# Calculated defect formation energy, outward shift of the neighbours and maximum shift of a host atom for point defects in crystals that contain molybdenum

For 6 point defects in crystals that contain molybdenum, the defect formation energy, outward shift of the neighbours and maximum shift of a host atom were calculated with PBEsol using VASP, and the results are collected in the table.

| crystal | crystal structure | defect | defect formation energy (eV) | mean outward shift of neighbours (Å) | max. shift of a host atom (Å) |
|---|---|---|---|---|---|
| MgMoH2O5 | P-1 | O vacancy (site 2 of 5), cell of 35 atoms | 5.3 | 0.177 | 0.60 |
| Ba3Mo2O7 | I4/mmm | Ba vacancy (9-fold site), cell of 23 atoms | 2.9 | 0.027 | 0.11 |
| W2MoN3 | Amm2 | W vacancy (site 2 of 2), cell of 29 atoms | -2.1 | 0.058 | 0.09 |
| NbMoB4 | Pmmm | Nb vacancy, cell of 23 atoms | 1.8 | -0.066 | 0.07 |
| Nb7MoN8 | Pmm2 | Nb vacancy (site 2 of 5), cell of 31 atoms | 2.4 | 0.041 | 0.07 |
| PtIrMo6 | Pm-3 | Ir vacancy, cell of 31 atoms | 3.3 | -0.064 | 0.06 |

The outward shift of the neighbours ranged from -0.066 Å for the Nb vacancy in NbMoB4 to 0.177 Å for the O vacancy in MgMoH2O5, so these two crystals had the smallest and the largest outward shift of the neighbours in the set. A larger outward shift of the neighbours tended to go with a larger maximum shift of a host atom in this set. Comparing the W vacancy in W2MoN3 with the Ba vacancy in Ba3Mo2O7 went against the tendency: the outward shift of the neighbours of the W vacancy in W2MoN3 was larger (0.058 Å against 0.027 Å), yet its maximum shift of a host atom was smaller (0.09 Å against 0.11 Å).

The defects were neutral, and their energies referred to atoms exchanged with the pure elements.